Minimum direct gap, formation energy and density of crystals that contain magnesium

Here we collect 8 crystals that contain magnesium. For each, the minimum direct gap, formation energy and density were calculated with rev-vdW-DF2, using VASP.

| crystal | minimum direct gap (eV) | formation energy (eV/atom) | density (g/cm³) |
|---|---|---|---|
| MgSnO2 (Imma) | 2.0 | -1.944 | 4.3 |
| MgGeO3 (Pnma) | 3.0 | -2.261 | 5.1 |
| MgGeO2 (Pnma) | 1.3 | -2.091 | 3.9 |
| MgGeTeSe (P-6m2) | 0.9 | -0.412 | 3.7 |
| MgSn5S6 (P4mm) | 0.6 | -0.582 | 4.5 |
| MgSn5O6 (P4mm) | 1.5 | -1.609 | 5.5 |
| MgCdS2 (P-6m2) | 1.1 | -0.866 | 3.1 |
| MgSnTeS (Pmn2_1) | 1.2 | -0.819 | 4.7 |

For the minimum direct gap, the two extremes are MgGeO3, at 3.0 eV, and MgSn5S6, at 0.6 eV. Crystals with a higher formation energy mostly have a smaller minimum direct gap, although this is a tendency rather than a strict rule. An exception appears with MgSnO2 and MgGeO2. The minimum direct gap of MgSnO2 is larger (2.0 eV, against 1.3 eV for MgGeO2), even though MgSnO2 has the higher formation energy (-1.944 eV/atom, against -2.091 eV/atom). The mean minimum direct gap is 1.9 eV among the 4 crystals that contain oxygen and 0.9 eV among the rest.